The table below lists the elastic constant C11, formation energy, estimated Vickers hardness and longitudinal speed of sound of 12 crystals of space group P3m1 that contain phosphorus, calculated with PET-OMat-S in UPET 0.3.1.

| crystal | C11 (GPa) | formation energy (eV/atom) | estimated Vickers hardness (GPa) | longitudinal speed of sound (km/s) |
|---|---|---|---|---|
| Al6PN5 | 263.76 | −1.17 | 14 | 9.458 |
| Al4AsP3 | 141.89 | −0.58 | 7 | 7.159 |
| Al5InP6 | 137.50 | −0.54 | 6 | 6.944 |
| Al6SbP5 | 127.54 | −0.50 | 6 | 6.809 |
| Al2AsP | 139.09 | −0.55 | 7 | 6.632 |
| AlGeP | 141.25 | −0.36 | 7 | 6.364 |
| Al3As2P | 134.88 | −0.52 | 6 | 6.302 |
| Al4As3P | 128.70 | −0.51 | 6 | 6.121 |
| Ga2InP3 | 124.87 | −0.33 | 6 | 5.357 |
| AlIn2AsP2 | 106.41 | −0.30 | 5 | 4.897 |
| In3AsPN | 96.85 | 0.03 | 4 | 4.273 |
| In2AsP | 90.63 | −0.22 | 4 | 4.221 |

In most cases, the crystal with the higher longitudinal speed of sound has the lower formation energy. An example that does not fit is Al6SbP5, whose longitudinal speed of sound (6.809 km/s) is higher than that of Al3As2P (6.302 km/s), although its formation energy (−0.50 eV/atom) is higher than that of Al3As2P (−0.52 eV/atom).

In3AsPN has the highest formation energy in the table, 0.03 eV/atom, and Al6PN5 the lowest, −1.17 eV/atom. Splitting the table helps here: 9 crystals contain aluminium, with a mean formation energy of −0.56 eV/atom, while the other crystals average −0.17 eV/atom.